Results for crystals of three elements: elastic constant C12, Young's modulus and Poisson's ratio

The following 13 crystals of three elements are shown with elastic constant C12, Young's modulus and Poisson's ratio. The calculations used PBEsol and were run in VASP 6.6.1. The mean atomic mass needs no calculation. The formula alone fixes it.

| crystal | structure | mean atomic mass (u) | C12 (GPa) | Young's modulus (GPa) | Poisson's ratio |
|---|---|---|---|---|---|
| GaPt5P | P4/mmm | 153.73 | 242.31 | 209.09 | 0.36 |
| TaCo6W | P4/mmm | 89.80 | 211.45 | 409.85 | 0.27 |
| RuWSi2 | Heusler | 85.27 | 190.47 | 193.26 | 0.37 |
| AlAgO2 | I-42d | 41.71 | 128.49 | 45.08 | 0.44 |
| Mg3NiO4 | Pm-3m | 24.45 | 105.84 | 286.18 | 0.23 |
| Zr3HfN4 | Pm-3m | 63.52 | 105.47 | 411.75 | 0.25 |
| Hf3PbB | Pm-3m | 150.70 | 61.59 | 183.11 | 0.26 |
| Zn6TeS5 | P31m | 56.68 | 53.93 | 82.16 | 0.31 |
| Li3NbO4 | I-42m | 22.22 | 53.26 | 81.25 | 0.29 |
| CdGeAs2 | I-42d | 83.72 | 47.59 | 74.45 | 0.30 |
| Al3SbAs2 | I-4m2 | 58.76 | 27.54 | 88.88 | 0.27 |
| Ba2RuH6 | Fm-3m | 42.42 | 25.99 | 54.89 | 0.30 |
| CdHg4Te5 | I-4m2 | 155.28 | 23.57 | 37.82 | 0.35 |

Of these crystals, Zr3HfN4 has the highest Young's modulus, at 411.75 GPa. CdHg4Te5 has the lowest Young's modulus, at 37.82 GPa. Most pairs of crystals follow one pattern. The one with the higher elastic constant C12 also has the higher Young's modulus. Compare AlAgO2 and Al3SbAs2. The elastic constant C12 is higher for AlAgO2 (128.49 GPa) than for Al3SbAs2 (27.54 GPa). The Young's modulus is lower for AlAgO2 (45.08 GPa) than for Al3SbAs2 (88.88 GPa). GaPt5P and Zr3HfN4 likewise do not follow the tendency. With 242.31 GPa, the elastic constant C12 of GaPt5P is higher than the 105.47 GPa of Zr3HfN4. Its Young's modulus of 209.09 GPa is nonetheless lower than 411.75 GPa.